Crystals of space group Fm-3m that contain fluorine: effective electron mass, lattice parameter a and minimum direct gap

For 11 crystals of space group Fm-3m that contain fluorine, the effective electron mass, lattice parameter a and minimum direct gap were calculated with PBEsol using SIESTA, and the results are given below. Unlike the other columns, the mean atomic mass was obtained from the formula alone.

| crystal | electron mass (mₑ) | a (Å) | mean atomic mass (u) | minimum direct gap (eV) |
|---|---|---|---|---|
| Cs2InAgF6 | 0.4 | 9.0117 | 60.25 | 1.8 |
| Rb2InAgF6 | 0.4 | 8.9119 | 50.76 | 1.5 |
| Na2InAgF6 | 0.5 | 8.8012 | 38.27 | 0.9 |
| K2InAgF6 | 0.5 | 8.8552 | 41.49 | 1.4 |
| Rb2NaInF6 | 0.6 | 8.6813 | 42.27 | 5.3 |
| Na3YF6 | 0.6 | 8.6344 | 27.19 | 5.3 |
| Na3ScF6 | 0.6 | 8.3188 | 22.79 | 5.7 |
| K2SnF6 | 0.7 | 8.3762 | 34.54 | 5.1 |
| KSbF6 | 1.2 | 8.9764 | 34.36 | 4.8 |
| Cs2PdF6 | 3.5 | 8.8557 | 54.03 | 2.3 |
| Rb2NiF6 | 3.8 | 8.3512 | 38.18 | 1.6 |

At 9.0117 Å, Cs2InAgF6 showed the largest lattice parameter a of the table. Na3ScF6 showed the smallest lattice parameter a, at 8.3188 Å. As a tendency, the lattice parameter a was larger for crystals with a higher mean atomic mass. Against this tendency, the lattice parameter a of Rb2NaInF6 (8.6813 Å) was smaller than that of KSbF6 (8.9764 Å), even though its mean atomic mass was higher (42.27 u against 34.36 u). The mean lattice parameter a was 8.8950 Å for the 4 crystals that contain silver, and 8.5991 Å for the rest.